The table below lists the band gap and density of 9 crystals of space group P2_1/m, calculated with optB88-vdW in CP2K 2026.2.

| crystal | band gap (eV) | density (g/cm³) |
|---|---|---|
| PdPtSi2 | 0.000 | 9.6 |
| Re2Te3Se | 0.000 | 9.0 |
| Mo2Te3Se | 0.000 | 6.9 |
| Ti2Te3Se | 0.000 | 5.6 |
| GeSnTe | 0.000 | 5.3 |
| Sn2Te | 0.000 | 5.2 |
| Nb2O5 | 2.531 | 4.9 |
| MoO3 | 1.762 | 4.7 |
| BaCSNCl | 4.019 | 3.3 |

As a rule, though not in every case, the band gap is smaller where the density is higher. Compare Nb2O5 with MoO3: the former has the higher density, at 4.9 g/cm³ against 4.7 g/cm³, but its band gap of 2.531 eV is larger than the 1.762 eV of MoO3. The density ranges from 3.3 g/cm³ for BaCSNCl to 9.6 g/cm³ for PdPtSi2.